Table of band gaps: crystals that contain lead

For this sheet I ran optB88-vdW calculations in VASP on 9 crystals that contain lead. The table gives the resulting band gaps. I took the crystal structures from earlier relaxations with PBEsol. Unlike the other columns, the mean atomic mass comes from the formula and not from any calculation.

| crystal | structure | mean atomic mass (u) | band gap (eV) |
|---|---|---|---|
| BaZr2PbO6 | P4/mmm | 62.30 | 3.391 |
| SiPbC2 | P-4m2 | 64.83 | 1.117 |
| SrZrHfPbO6 | I-4 | 66.05 | 3.522 |
| Hf2SnPbO6 | P4/mmm | 77.89 | 2.160 |
| ZrHfPb2O6 | I4/m | 78.01 | 2.244 |
| SiGePbC | I2_12_12_1 | 79.98 | 0.000 |
| Cd5PbSe3S3 | Cm | 91.86 | 0.765 |
| MgPb7S8 | P2/m | 108.20 | 0.282 |
| SiPb2C | R3m | 113.62 | 0.000 |

The mean atomic mass is nearly the same for SiPbC2 and SrZrHfPbO6 (64.83 u and 66.05 u), yet their band gaps differ clearly: 1.117 eV and 3.522 eV. Crystals with a higher mean atomic mass mostly have a smaller band gap. One counterexample is ZrHfPb2O6 compared with SiPbC2. Its mean atomic mass is higher (78.01 u versus 64.83 u), while its band gap is larger (2.244 eV versus 1.117 eV). Averaged over the 4 crystals that contain oxygen, the band gap is 2.829 eV. The remaining crystals average 0.433 eV.